Crystals of three elements: longitudinal speed of sound, bulk modulus and transverse speed of sound from calculations

Each row is one of 18 crystals of three elements, and the columns give the longitudinal speed of sound, bulk modulus and transverse speed of sound. The numbers are calculated, using PET-OMat-S as implemented in UPET.

```
crystal   structure  longitudinal speed of sound (km/s)  bulk modulus (GPa)  transverse speed of sound (km/s)
CrAlB3           Cm                                10.0                 212                               5.9
NbMo5N6        C2/m                                 8.3                 334                               4.8
Nb3MoN4       P-6m2                                 8.0                 322                               4.5
TiFe6Si6     P6/mmm                                 7.1                 178                               3.9
Mn4Al5Co     P4/mmm                                 7.1                 146                               4.1
ThAl4C4        I4/m                                 7.1                 155                               4.1
ScWC2      P6_3/mmc                                 6.9                 232                               4.1
ZrHfN2       P4/mmm                                 6.4                 247                               3.6
Ta2NbC3         P-6                                 6.1                 251                               3.3
ZnCuS4       P2_1/c                                 5.0                  70                               2.4
Al2PtRh        C2/m                                 4.9                 161                               2.3
Co2RhIr          Cm                                 4.8                 145                               3.0
MnNi2Sb    P4_2/mmc                                 4.4                 121                               1.9
Hf3As2S3      P-62m                                 4.3                  96                               2.2
ScZnAu         Cmcm                                 3.9                  96                               1.9
Cs2RbGa9      I-4m2                                 3.4                  29                               2.1
SrSbH           R3m                                 3.3                  27                               1.8
K2InTl        F-43m                                 1.9                  13                               0.8
```

If you scan the bulk modulus column, the top value belongs to NbMo5N6 with 334 GPa and the bottom value to K2InTl with 13 GPa. In general, a higher bulk modulus comes with a higher longitudinal speed of sound in this table, with some exceptions. Not every pair fits. For Ta2NbC3 the bulk modulus is 251 GPa and for TiFe6Si6 it is 178 GPa, so Ta2NbC3 is ahead there. Its longitudinal speed of sound, however, is lower: 6.1 km/s for Ta2NbC3, 7.1 km/s for TiFe6Si6. If we split the table, the 3 crystals that contain niobium average 302 GPa in bulk modulus, and the others average 129 GPa.